## Crystals of space group R-3c and their calculated elastic constant C13, density and shear modulus

For 8 crystals of space group R-3c, I computed the elastic constant C13, density and shear modulus with the unnamed code at the PBEsol level, and the results are collected in the following table.

```
crystal,C13 (GPa),density (g/cm³),shear modulus (GPa)
LiOsO3,140.61,8.365,89
Sc2O3,118.69,3.980,85
Zr3C2,110.33,6.564,83
Zr3N,96.80,6.760,69
Gd2O3,90.64,8.050,56
Ni2CuSn3,88.08,8.651,49
Sr3LiAsO6,49.05,5.176,60
Cs6BrCl3O,6.59,3.946,6
```

A higher elastic constant C13 usually goes together with a higher shear modulus in this table. Compared with Sr3LiAsO6, Gd2O3 has a higher elastic constant C13, 90.64 GPa against 49.05 GPa. Its shear modulus, however, is lower: 56 GPa for Gd2O3 and 60 GPa for Sr3LiAsO6. The elastic constant C13 is highest for LiOsO3 and lowest for Cs6BrCl3O, with values of 140.61 GPa and 6.59 GPa.